Each row gives one of 9 fluorine vacancies in crystals that contain fluorine. The columns hold the maximum shift of a host atom and outward shift of the neighbours, as calculated with SevenNet-0+D3(BJ) in SevenNet.

```
crystal     crystal structure                                                                defect  max. shift of a host atom (Å)  mean outward shift of neighbours (Å)
LiF                    I4/mmm  F vacancy, +0.5% biaxial strain in the (001) plane, cell of 31 atoms                            0.1                                 0.130
ZnF2                     Pbcn                                           F vacancy, cell of 23 atoms                            0.2                                 0.098
LiHF2                    R-3m   F vacancy, −2% biaxial strain in the (0001) plane, cell of 31 atoms                            0.8                                -0.790
K2NaAlF6                Fm-3m                                           F vacancy, cell of 39 atoms                            0.2                                 0.130
LaOF                   P4/nmm                                           F vacancy, cell of 23 atoms                            0.1                                -0.028
Mg3ZnF8                  Pmmm                             F vacancy (site 2 of 4), cell of 35 atoms                            0.2                                 0.093
RbBe2BO3F2                R32                                           F vacancy, cell of 35 atoms                            0.5                                 0.468
Li2MnF6              P4_2/mnm                             F vacancy (site 1 of 2), cell of 35 atoms                            0.4                                 0.228
Cs2MnF6                 Fm-3m                                           F vacancy, cell of 35 atoms                            0.2                                 0.020
```

The outward shift of the neighbours is largest for the F vacancy in RbBe2BO3F2, with 0.468 Å. It is smallest for the F vacancy in LiHF2, with -0.790 Å. No clear link between outward shift of the neighbours and maximum shift of a host atom appears here.